# Calculated bulk modulus, shear modulus and density of crystals that contain zinc

We calculated the bulk modulus, shear modulus and density of 6 crystals that contain zinc with optB86b-vdW in VASP and list the results below.

| crystal | bulk modulus (GPa) | shear modulus (GPa) | density (g/cm³) |
|---|---|---|---|
| LiZn (Fd-3m) | 44 | 26.9 | 4.2 |
| MgZnO2 (P3m1) | 129 | 43.1 | 4.2 |
| Mg3ZnO4 (P4/mmm) | 164 | 110.7 | 4.4 |
| Mg3ZnO4 (Cmmm) | 164 | 107.0 | 4.4 |
| ZnO (wurtzite) | 139 | 39.4 | 5.6 |
| ZnO (rock salt) | 177 | 67.7 | 6.8 |

A mean density of 4.3 g/cm³ is found for the 3 crystals that contain magnesium, compared with 5.5 g/cm³ for all others. Ordered by density, the crystals fall roughly into the same order of bulk modulus. The trend does not hold for ZnO (wurtzite) relative to Mg3ZnO4 (P4/mmm). The density is higher for ZnO (wurtzite) (5.6 g/cm³) than for Mg3ZnO4 (P4/mmm) (4.4 g/cm³), while the bulk modulus is lower for ZnO (wurtzite) (139 GPa) than for Mg3ZnO4 (P4/mmm) (164 GPa).